### Calculated electron affinity, mean nearest-neighbour distance and band gap of films that contain caesium

We calculated the electron affinity, mean nearest-neighbour distance and band gap of 8 films that contain caesium with r2SCAN, running VASP, and the values are set out in the table below.

| crystal | crystal structure | film | electron affinity (eV) | mean nearest-neighbour distance (Å) | band gap (eV) |
|---|---|---|---|---|---|
| Cs2O(11-20) | R-3m | 10.3 Å | 1.072 | 2.7099 | 1.1 |
| CsAuO(100) | Cmcm | 8.7 Å | 1.556 | 2.3364 | 1.4 |
| Cs2S3(100) | Cmc2_1 | 7.6 Å | 2.216 | 2.6162 | 2.1 |
| Cs2SeBr6(111) | Fm-3m | 18.5 Å | 4.245 | 2.8650 | 2.2 |
| Cs2ZrI6(111) | Fm-3m | 6.7 Å | 3.662 | 3.1190 | 2.3 |
| CsLiS(11-20) | P6_3/mmc | 4.3 Å | 1.023 | 2.6030 | 2.6 |
| CsCdBr3(10-10) | P6_3/mmc | 6.6 Å | 2.160 | 2.9576 | 3.9 |
| CsAsF6(11-20) | R-3 | 7.4 Å | 3.052 | 1.9131 | 6.7 |

In this table, knowing the band gap of a crystal said little about its electron affinity. The values of the band gap spanned the range between Cs2O(11-20), with 1.1 eV, and CsAsF6(11-20), with 6.7 eV.